### Crystals of two elements, calculated degree of spin polarisation near the Fermi level and net spin moment per atom

We calculated degree of spin polarisation near the Fermi level and net spin moment per atom for 14 crystals of two elements with PBEsol, using PySCF. The table gives the results. Structural relaxation preceded these calculations and was done with PBE. Mean atomic masses follow from the chemical formulas and are not results of the calculations.

| crystal | structure | degree of spin polarisation (%) | net moment per atom (μB) | mean atomic mass (u) |
|---|---|---|---|---|
| PrHg2 | P6/mmm | 88.6 | 0.946 | 181 |
| ErLu | WC type | 52.7 | 1.618 | 171 |
| SmCd | CsCl type | 85.3 | 3.122 | 131 |
| ErY | WC type | 0.2 | 1.945 | 128 |
| ErZn | CsCl type | 9.3 | 1.596 | 116 |
| RuMo | CsCl type | 16.3 | 0.250 | 99 |
| NdS | rock salt | 83.6 | 1.801 | 88 |
| CoRh | P4/mmm | 29.6 | 0.944 | 81 |
| CoRh | CsCl type | 79.5 | 1.579 | 81 |
| CoRh | WC type | 23.1 | 1.255 | 81 |
| PrZn5 | P6/mmm | 78.8 | 0.428 | 78 |
| Ni3Ag | Fm-3m | 76.8 | 0.411 | 71 |
| MnSi | P2_13 | 50.0 | 0.507 | 42 |
| CrSi | P2_13 | 14.4 | 0.267 | 40 |

The degree of spin polarisation near the Fermi level and the mean atomic mass show no clear relation in this table. The highest degree of spin polarisation near the Fermi level is found for PrHg2 and the lowest degree of spin polarisation near the Fermi level for ErY, at 88.6 % and 0.2 %. The mean degree of spin polarisation near the Fermi level is 20.7 % for the 3 crystals that contain erbium and 56.9 % for the remainder.